### Change in volume per atom, density of states near the Fermi level and distance to the site's neighbours for a set of point defects in crystals that contain platinum

Below are 9 point defects in crystals that contain platinum. Their change in volume per atom, density of states near the Fermi level and distance to the site's neighbours were calculated using r2SCAN+SOC as implemented in the unnamed code.

```json
[
  {"crystal": "AlPt", "crystal structure": "P2_13", "defect": "Au-doped, cell of 64 atoms", "change in volume (%)": 0.3, "DOS within 0.4 eV of the Fermi level (states/eV per atom)": 0.152, "mean distance to neighbours (Å)": 2.67},
  {"crystal": "In2Pt", "crystal structure": "antifluorite", "defect": "Ga-doped, cell of 24 atoms", "change in volume (%)": -1.2, "DOS within 0.4 eV of the Fermi level (states/eV per atom)": 0.408, "mean distance to neighbours (Å)": 2.68},
  {"crystal": "Pt2Si", "crystal structure": "P-62m", "defect": "16.7% Ni", "change in volume (%)": -2.9, "DOS within 0.4 eV of the Fermi level (states/eV per atom)": 0.274, "mean distance to neighbours (Å)": 2.72},
  {"crystal": "ScInPdPt", "crystal structure": "F-43m", "defect": "Ge-doped, cell of 32 atoms", "change in volume (%)": -1.0, "DOS within 0.4 eV of the Fermi level (states/eV per atom)": 0.455, "mean distance to neighbours (Å)": 2.74},
  {"crystal": "AlPt3", "crystal structure": "Cu3Au type", "defect": "Pd-doped, cell of 32 atoms", "change in volume (%)": -0.1, "DOS within 0.4 eV of the Fermi level (states/eV per atom)": 0.576, "mean distance to neighbours (Å)": 2.75},
  {"crystal": "PtSi", "crystal structure": "Pnma", "defect": "25% Zr", "change in volume (%)": 7.7, "DOS within 0.4 eV of the Fermi level (states/eV per atom)": 0.433, "mean distance to neighbours (Å)": 2.79},
  {"crystal": "PtMo3", "crystal structure": "Pm-3n", "defect": "Ag-doped, cell of 32 atoms", "change in volume (%)": 0.2, "DOS within 0.4 eV of the Fermi level (states/eV per atom)": 0.931, "mean distance to neighbours (Å)": 2.80},
  {"crystal": "Al6Ni3PtRu2", "crystal structure": "P4/mmm", "defect": "16.7% Ge", "change in volume (%)": 1.5, "DOS within 0.4 eV of the Fermi level (states/eV per atom)": 0.403, "mean distance to neighbours (Å)": 2.80},
  {"crystal": "InPt7", "crystal structure": "Fm-3m", "defect": "Hg-doped, cell of 32 atoms", "change in volume (%)": 0.0, "DOS within 0.4 eV of the Fermi level (states/eV per atom)": 0.943, "mean distance to neighbours (Å)": 2.83}
]
```

At the top end, Hg-doped InPt7 reaches a density of states near the Fermi level of 0.943 states/eV per atom, and at the bottom end Au-doped AlPt has 0.152 states/eV per atom. Crystals with a higher density of states near the Fermi level tend to have a larger distance to the site's neighbours as well. Compare Ge-doped ScInPdPt and Al6Ni3PtRu2 with 16.7% Ge: 0.455 states/eV per atom against 0.403 states/eV per atom for the density of states near the Fermi level, but 2.74 Å against 2.80 Å for the distance to the site's neighbours, so the distance to the site's neighbours of Ge-doped ScInPdPt is smaller despite its higher density of states near the Fermi level.